### Calculated distance to the site's neighbours, change in volume per atom and substitution energy for arsenic-doped crystals that contain tellurium

I ran PBEsol calculations in the unnamed plane-wave code on 11 arsenic-doped crystals that contain tellurium, and the table below collects their distance to the site's neighbours, change in volume per atom and substitution energy.

```
crystal      crystal structure                      defect  mean distance to neighbours (Å)  change in volume (%)  substitution energy (eV)
Ga2Ag2TeS3                  C2  As-doped, cell of 32 atoms                           2.4644                  0.66                     1.507
Sr5TeSe4                  I4/m  As-doped, cell of 40 atoms                           3.1432                  0.19                     3.010
Cd3TeSe2                  P3m1  As-doped, cell of 54 atoms                           2.5564                 -0.19                     1.750
Cd7HgTe2Se6               Amm2  As-doped, cell of 32 atoms                           2.5695                 -0.24                     1.914
Cd3Te2Se                    C2  As-doped, cell of 24 atoms                           2.6094                 -0.26                     1.537
Cd5TeSeS3                  R3m  As-doped, cell of 40 atoms                           2.5612                 -1.39                     0.938
Cu2HgSiTe4               I-42m  As-doped, cell of 32 atoms                           2.4025                 -1.55                     0.431
Ga2Ag2Te3S                  C2  As-doped, cell of 32 atoms                           2.4916                 -1.56                     0.909
BeTe                  wurtzite  As-doped, cell of 36 atoms                           2.2227                 -1.68                     1.144
GaIn3GeTe5                Imm2  As-doped, cell of 30 atoms                           2.7712                 -1.73                     0.428
Ga4SnSb2Te               I-42m  As-doped, cell of 32 atoms                           2.4915                 -2.13                     0.245
```

On the whole, the change in volume per atom follows the substitution energy: a higher substitution energy mostly comes with a larger change in volume per atom. As-doped Cd7HgTe2Se6 and As-doped Ga2Ag2TeS3 do not fit the tendency. With 1.914 eV against 1.507 eV, As-doped Cd7HgTe2Se6 has the higher substitution energy, while its change in volume per atom of -0.24 % is smaller than the 0.66 % of As-doped Ga2Ag2TeS3. Likewise, As-doped BeTe and As-doped Cu2HgSiTe4 do not follow the pattern. The higher substitution energy belongs to As-doped BeTe (1.144 eV vs. 0.431 eV for As-doped Cu2HgSiTe4), while the change in volume per atom of As-doped BeTe, -1.68 %, is smaller than that of As-doped Cu2HgSiTe4, -1.55 %. As-doped Sr5TeSe4 has the highest substitution energy here (3.010 eV), while As-doped Ga4SnSb2Te has the lowest (0.245 eV). The crystals that contain selenium, 5 in number, average 1.830 eV in substitution energy, while the rest average 0.777 eV.

I treat the defects as neutral, with energies for exchange of atoms with the pure elements.